Results on mean nearest-neighbour distance and surface energy for films that contain copper

For 11 films that contain copper, mean nearest-neighbour distance and surface energy were calculated with SevenNet at the SevenNet-0 level, and the results are collected below.

```
crystal,crystal structure,film,mean nearest-neighbour distance (Å),surface energy (J/m²)
Zr4CuAg(100),C2/m,17.1 Å,2.88,1.78
Al2CoCu(010),Pmc2_1,15.3 Å,2.43,1.61
CoCu4(100),C2/m,10.9 Å,2.49,1.50
ZrCdCu2(110),Heusler,4.5 Å,2.77,1.24
Al4CuRu(101),P4/mmm,6.7 Å,2.47,1.07
Al2NiCu(110),P4/mmm,8.3 Å,2.46,0.97
Cu3Se2(100),P-42_1m,9.6 Å,2.38,0.78
SrCu2O3(100),Cmmm,5.9 Å,2.00,0.75
CuO(101),P4_2/mmc,15.1 Å,1.91,0.60
CuSnO2(100),I4mm,3.8 Å,2.00,0.45
ZnCuSe2(11-20),R3m,4.0 Å,2.37,0.25
```

Ranked by surface energy, Zr4CuAg(100) stands at the top with 1.78 J/m² and ZnCuSe2(11-20) at the bottom with 0.25 J/m². In general, the surface energy is higher where the mean nearest-neighbour distance is larger, with some exceptions. Against this trend, ZrCdCu2(110) has a larger mean nearest-neighbour distance than Al2CoCu(010) (2.77 Å and 2.43 Å), but its surface energy of 1.24 J/m² is lower than the 1.61 J/m² of Al2CoCu(010). On average, the surface energy comes to 0.60 J/m² for the 3 crystals that contain oxygen, against 1.15 J/m² for the rest.